Results for crystals of space group P4/mmm: elastic constant C44, basal-plane phonon-limited resistivity at 300 K, Poisson's ratio and minimum optical phonon frequency

Listed below are 9 crystals of space group P4/mmm together with their elastic constant C44, basal-plane phonon-limited resistivity at 300 K, Poisson's ratio and minimum optical phonon frequency. These values were obtained from PBEsol calculations in the unnamed plane-wave code.

```json
[
  {"crystal": "TiTa2Mo3", "C44 (GPa)": 40.7, "basal-plane phonon-limited resistivity at 300 K (μΩ cm)": 11.3, "Poisson's ratio": 0.38, "min. optical phonon at Γ (cm⁻¹)": 63.2},
  {"crystal": "HfRu2Ge", "C44 (GPa)": 50.1, "basal-plane phonon-limited resistivity at 300 K (μΩ cm)": 19.6, "Poisson's ratio": 0.35, "min. optical phonon at Γ (cm⁻¹)": 126.5},
  {"crystal": "Ta3AlRu2", "C44 (GPa)": 85.5, "basal-plane phonon-limited resistivity at 300 K (μΩ cm)": 35.5, "Poisson's ratio": 0.31, "min. optical phonon at Γ (cm⁻¹)": 72.7},
  {"crystal": "TiTaB2", "C44 (GPa)": 99.0, "basal-plane phonon-limited resistivity at 300 K (μΩ cm)": 6.3, "Poisson's ratio": 0.25, "min. optical phonon at Γ (cm⁻¹)": 201.2},
  {"crystal": "TaAl2Cu", "C44 (GPa)": 102.2, "basal-plane phonon-limited resistivity at 300 K (μΩ cm)": 8.4, "Poisson's ratio": 0.25, "min. optical phonon at Γ (cm⁻¹)": 129.2},
  {"crystal": "TaW2Mo3", "C44 (GPa)": 113.5, "basal-plane phonon-limited resistivity at 300 K (μΩ cm)": 4.5, "Poisson's ratio": 0.30, "min. optical phonon at Γ (cm⁻¹)": 95.0},
  {"crystal": "AgRh3", "C44 (GPa)": 120.1, "basal-plane phonon-limited resistivity at 300 K (μΩ cm)": 6.6, "Poisson's ratio": 0.29, "min. optical phonon at Γ (cm⁻¹)": 105.1},
  {"crystal": "Ta3NbC4", "C44 (GPa)": 174.2, "basal-plane phonon-limited resistivity at 300 K (μΩ cm)": 16.2, "Poisson's ratio": 0.24, "min. optical phonon at Γ (cm⁻¹)": 116.3},
  {"crystal": "NbMoSi4", "C44 (GPa)": 201.4, "basal-plane phonon-limited resistivity at 300 K (μΩ cm)": 13.4, "Poisson's ratio": 0.18, "min. optical phonon at Γ (cm⁻¹)": 185.9}
]
```

Within this set of crystals, the elastic constant C44 shows no evident dependence on the basal-plane phonon-limited resistivity at 300 K. The basal-plane phonon-limited resistivity at 300 K ranges from 4.5 μΩ cm for TaW2Mo3 to 35.5 μΩ cm for Ta3AlRu2.